The calculations cover 9 crystals that contain aluminium. They were run with revTPSS in VASP. The table collects the resulting effective electron mass and minimum direct gap. The crystal structures were relaxed beforehand with PBEsol.

<table>
<tr><th>crystal</th><th>structure</th><th>electron mass (mₑ)</th><th>minimum direct gap (eV)</th></tr>
<tr><td>ScZnAlO4</td><td>R3m</td><td>0.38</td><td>3.2</td></tr>
<tr><td>YAlGa2N4</td><td>P-42m</td><td>0.20</td><td>2.1</td></tr>
<tr><td>ScAlN2</td><td>P-4m2</td><td>0.60</td><td>2.9</td></tr>
<tr><td>AlInO3</td><td>R3c</td><td>0.28</td><td>2.5</td></tr>
<tr><td>YAlN2</td><td>C2/m</td><td>0.31</td><td>1.9</td></tr>
<tr><td>SrZrAl2O6</td><td>R32</td><td>1.61</td><td>3.7</td></tr>
<tr><td>ScAlO3</td><td>R32</td><td>1.74</td><td>4.7</td></tr>
<tr><td>AlGaIn2O6</td><td>Cm</td><td>0.22</td><td>1.9</td></tr>
<tr><td>ScAlBi2O6</td><td>P4/mmm</td><td>0.16</td><td>1.1</td></tr>
</table>

A larger effective electron mass usually means a larger minimum direct gap in this table. The link is a tendency, not an exact one. YAlN2 and YAlGa2N4 do not fit the tendency. YAlN2 has a larger effective electron mass (0.31 mₑ, against 0.20 mₑ for YAlGa2N4). Its minimum direct gap is smaller all the same (1.9 eV, against 2.1 eV). The effective electron mass is largest for ScAlO3 (1.74 mₑ). It is smallest for ScAlBi2O6 (0.16 mₑ).